# Crystals of space group I4/mmm: formation energy and mean nearest-neighbour distance

For 7 crystals of space group I4/mmm, formation energy and mean nearest-neighbour distance were calculated with LDA using SIESTA 5.4.2 and are tabulated below.

```
crystal    formation energy (eV/atom)  mean nearest-neighbour distance (Å)
MgSb2                          -0.051                               3.1055
Na2Mg5Sn3                      -0.207                               2.9589
NbPb2O4                        -2.126                               2.1251
Ba3SnO4                        -2.480                               2.3684
HfNb2O6                        -3.221                               2.1388
Cs2FeCl4                       -1.768                               2.7024
Na5Cd2As3                      -0.374                               2.8703
```

At -0.051 eV/atom, the formation energy of MgSb2 is the highest formation energy in the table. At -3.221 eV/atom, that of HfNb2O6 is the lowest formation energy. Where the mean nearest-neighbour distance is larger, the formation energy is mostly higher as well. Compared with NbPb2O4, Ba3SnO4 has the larger mean nearest-neighbour distance (2.3684 Å against 2.1251 Å), yet its formation energy of -2.480 eV/atom is lower than the -2.126 eV/atom of NbPb2O4. For the 3 crystals that contain oxygen, the formation energy averages -2.609 eV/atom. The remaining crystals average -0.600 eV/atom.